Below are 16 crystals that contain titanium. For each, the volume per atom and Poisson's ratio are given. The values come from SevenNet-0 calculations in SevenNet.

```
crystal         structure  volume per atom (Å³)  Poisson's ratio
TiTaW2              F-43m                16.610            0.437
TiTaAl2              Pmmm                16.461            0.416
ZrHfTiNbSi4            Pm                16.391            0.325
TiPd               P4/mmm                15.767            0.441
Ti2TaSi2           P4/mbm                15.374            0.307
TiZn3          Cu3Au type                15.146            0.396
HfTiIr6             Fm-3m                15.117            0.398
Ti4V4Mn4Fe3Co        I4mm                12.316            0.452
Ti3VO8                 Cm                12.185            0.362
NaLaTi2O6           Fm-3m                11.883            0.276
TiSiC2                 Cm                11.701            0.356
TiSiC2             P6_3mc                11.596            0.345
HfTiCN              I-4m2                11.124            0.275
TiNb2C3              Immm                11.029            0.300
ZrHfTi6N8            Amm2                10.282            0.303
Ti6AlN7              C2/m                 9.530            0.288
```

In most cases a higher Poisson's ratio goes with a larger volume per atom. This is a tendency, not a law. Not every pair fits. For Ti4V4Mn4Fe3Co the Poisson's ratio is 0.452 and the volume per atom is 12.316 Å³. For ZrHfTiNbSi4 they are 0.325 and 16.391 Å³. The volume per atom of Ti4V4Mn4Fe3Co is smaller, although its Poisson's ratio is higher.